## Calculated maximum shift of a host atom and outward shift of the neighbours: point defects in crystals that contain calcium

Each row holds one of 6 point defects in crystals that contain calcium. The columns give maximum shift of a host atom and outward shift of the neighbours. The values come from calculations with rigid-ion Morse in LAMMPS.

| crystal | crystal structure | defect | max. shift of a host atom (Å) | mean outward shift of neighbours (Å) |
|---|---|---|---|---|
| CaZnO2 | P3m1 | Ca-on-Zn antisite (site 2 of 3), cell of 36 atoms | 0.3 | 0.28 |
| Sr3Ca2O5 | C2/m | Ca-on-Sr antisite (site 2 of 2), cell of 30 atoms | 0.1 | -0.08 |
| CaTiSiO5 | C2/c | Ti-on-Si antisite, cell of 32 atoms | 0.2 | 0.14 |
| Sr2CaO3 | P-3m1 | Ca-on-Sr antisite, −2.4% biaxial strain in the (0001) plane, cell of 24 atoms | 0.1 | -0.07 |
| CaMg4O5 | R-3m | Ca-on-Mg antisite (site 2 of 2), cell of 40 atoms | 0.1 | 0.10 |
| SrCaTi2O6 | I-42m | Sr-on-Ca antisite, cell of 40 atoms | 0.1 | 0.06 |

The maximum shift of a host atom and the outward shift of the neighbours tend to rise together in this table. The 3 crystals that contain strontium have a mean outward shift of the neighbours of -0.03 Å. For the others the mean is 0.17 Å. At 0.28 Å, the Ca-on-Zn antisite in CaZnO2 has the largest outward shift of the neighbours in the table. At the other end stands the Ca-on-Sr antisite in Sr3Ca2O5, with -0.08 Å.